### The band gap and surface energy of films with (11-20) faces

Here we summarize PBEsol calculations in GPAW 26.7.0 of the band gap and surface energy for 10 films with (11-20) faces.

| crystal | crystal structure | film | band gap (eV) | surface energy (J/m²) |
|---|---|---|---|---|
| CdHgS2(11-20) | P3m1 | 4.2 Å | 1.88 | 0.3 |
| GeTe(11-20) | R3m | 12.5 Å | 0.54 | 0.3 |
| LiSbTe2(11-20) | R-3m | 8.5 Å | 0.60 | 0.3 |
| Si2GeC(11-20) | P6_3mc | 8.6 Å | 0.16 | 0.4 |
| AlAuSn2(11-20) | P-3m1 | 9.0 Å | 0.00 | 0.6 |
| AlInTeC(11-20) | R3m | 3.9 Å | 1.37 | 0.6 |
| PtTeSe(11-20) | P3m1 | 7.9 Å | 0.00 | 1.0 |
| ZnSiN2(11-20) | P3m1 | 9.1 Å | 1.12 | 1.2 |
| MgO(11-20) | wurtzite | 8.3 Å | 3.10 | 1.5 |
| CoPd(11-20) | WC type | 9.3 Å | 0.00 | 2.1 |

Sorting the crystals by band gap does not put them in any recognizable order of surface energy.